Computed minimum optical phonon frequency and Debye temperature for crystals that contain tungsten

The 13 crystals that contain tungsten in the table below were treated with PBE in the unnamed code, and their calculated minimum optical phonon frequency and Debye temperature are listed.

```
crystal            min. optical phonon at Γ (cm⁻¹)  elastic Debye temperature (K)
WO3 (ReO3 type)                               -289                         591.09
WTeO6 (P4mm)                                  -109                         590.57
TaWMoN3 (R3)                                   154                         566.24
NbCr2WN2 (P4/nmm)                               44                         540.91
AlCo2W (P4/mmm)                                151                         506.12
NbCrW2P2 (P4mm)                                 93                         452.86
NbWMo2 (Heusler)                               180                         399.73
AlW3C2 (P6_3/mmc)                               29                         394.71
WN (wurtzite)                                   86                         335.07
HfWSiGe (Pmmm)                                 -87                         320.61
TaVW2 (P2/m)                                   132                         291.70
TaW (Cmmm)                                     137                         264.14
CsLiWO4 (F-43m)                                -66                         204.74
```

No clear relationship between the minimum optical phonon frequency and the Debye temperature is apparent in this table. The 3 crystals that contain oxygen have a mean minimum optical phonon frequency of -155 cm⁻¹, compared with 92 cm⁻¹ for the remainder. At 180 cm⁻¹, the minimum optical phonon frequency of NbWMo2 is the highest in the set. The lowest value, -289 cm⁻¹, belongs to WO3. Negative entries in the table denote imaginary phonon frequencies, which indicate that the structure is not stable in this form. Calculations of this kind do not show whether all of these crystals can be made, and some of them exist only on paper.